Calculations with CHGNet 0.3.0 in the chgnet package gave the change in volume per atom and distance to the site's neighbours shown here. The set covers 14 point defects in crystals that contain tungsten.

```
crystal,crystal structure,defect,change in volume (%),mean distance to neighbours (Å)
NbAl10W,P312,2.5% Cd,1.490,2.9255
TiW,Cmmm,6.25% Hf,0.960,2.8295
WSi2,P6_222,5.56% Sb,3.061,2.7845
Ta2VWP4,P3m1,25% Se,4.154,2.7268
W,bcc,3.12% Co,-0.499,2.7098
TaWMo2P4,Pmm2,"6.25% As, −0.8% biaxial strain in the (001) plane",0.675,2.5324
LiNbWO6,R3,"Na-doped, cell of 36 atoms",2.888,2.4309
Fe2W,P6_3/mmc,12.5% Mn,0.282,2.3552
W2MoN3,Amm2,"6.67% P, +1% biaxial strain in the (001) plane",1.823,2.3504
IrWO4,I4_1md,12.5% Sb,2.256,2.2058
CrWN2,Pmm2,25% Ta,0.950,2.1774
WSiC2,R3m,"In-doped, cell of 28 atoms",3.482,2.1733
MgWO4,P2/c,25% Cu,-0.382,2.1173
WO3,P-42_1m,4.17% N,0.567,1.7861
```

The distance to the site's neighbours is largest for NbAl10W with 2.5% Cd and smallest for WO3 with 4.17% N. The two values are 2.9255 Å and 1.7861 Å. The distance to the site's neighbours and the change in volume per atom show no clear relation in this table. CrWN2 with 25% Ta and In-doped WSiC2 have nearly the same distance to the site's neighbours, 2.1774 Å and 2.1733 Å. Their change in volume per atom differs clearly: 0.950 % against 3.482 %. Among the 4 crystals that contain oxygen, the mean distance to the site's neighbours is 2.1350 Å. Among the others it is 2.5565 Å.